**Values of volume per atom, effective electron mass and band gap in crystals that contain tellurium**

The table lists the volume per atom, effective electron mass and band gap of 10 crystals that contain tellurium, calculated with LDA in CP2K 2026.2.

```
crystal     structure  volume per atom (Å³)  electron mass (mₑ)  band gap (eV)
Zn6Te2Se3S       P3m1                  23.1                0.09          0.330
ScBiTeSe2         R3m                  26.5                0.51          0.555
Mg2ZnCdTe4         Cm                  31.7                0.12          1.355
ZnGa2Te4          I-4                  29.0                0.34          0.891
ZnCdTe2           R3m                  30.4                0.07          0.776
Mg3TeSe2       Cmc2_1                  28.1                0.16          2.217
MoTeSe         P6_3mc                  22.0                0.51          0.557
CdTe         wurtzite                  33.6                0.06          0.703
MgZn2CdTe4         Pm                  30.2                0.09          1.025
Ca4Te3Se        Pm-3m                  28.9                0.30          1.365
```

Where the effective electron mass is larger, the volume per atom is usually smaller. ZnGa2Te4 has a larger effective electron mass than Zn6Te2Se3S (0.34 mₑ against 0.09 mₑ), yet its volume per atom is larger, at 29.0 Å³ against 23.1 Å³. LDA typically underestimates band gaps relative to measurement. Volumes calculated with LDA tend to fall below measured values by a small amount, so the resulting densities are slightly high.